**Data brief: minimum direct gaps of crystals that contain oxygen**

Using GPAW, HSE06@PBE calculations were carried out for 11 crystals that contain oxygen. The table holds their calculated minimum direct gaps. Structure relaxation had been done earlier with PBE. Mean atomic masses were taken from the chemical formulas, not from the calculations.

| crystal | minimum direct gap (eV) | mean atomic mass (u) |
|---|---|---|
| TaTlO4 (Cmc2_1) | 2.1 | 74.89 |
| Zr4BiSb3O14 (R-3m) | 3.2 | 52.87 |
| Li2TaNbO6 (Fm-3m) | 3.8 | 38.37 |
| HfSiSn2O8 (C2/m) | 3.9 | 47.67 |
| Zn2SiO4 (I-42d) | 4.5 | 31.83 |
| BaSrMgWO6 (F-43m) | 4.7 | 52.91 |
| SnCO4 (I-4) | 4.9 | 32.45 |
| MgZrAl2O6 (R32) | 5.6 | 26.55 |
| Zr3HfO8 (P1) | 5.7 | 48.35 |
| SiO2 (P6_222) | 7.6 | 20.03 |
| Li2SO4 (P2_1/c) | 7.9 | 15.71 |

The minimum direct gap was largest for Li2SO4, with 7.9 eV, and smallest for TaTlO4, with 2.1 eV. Where the mean atomic mass was higher, the minimum direct gap was usually smaller. Zr3HfO8 and Zn2SiO4 went against this tendency. Zr3HfO8 had the higher mean atomic mass (48.35 u against 31.83 u), yet its minimum direct gap (5.7 eV) was larger than that of Zn2SiO4 (4.5 eV).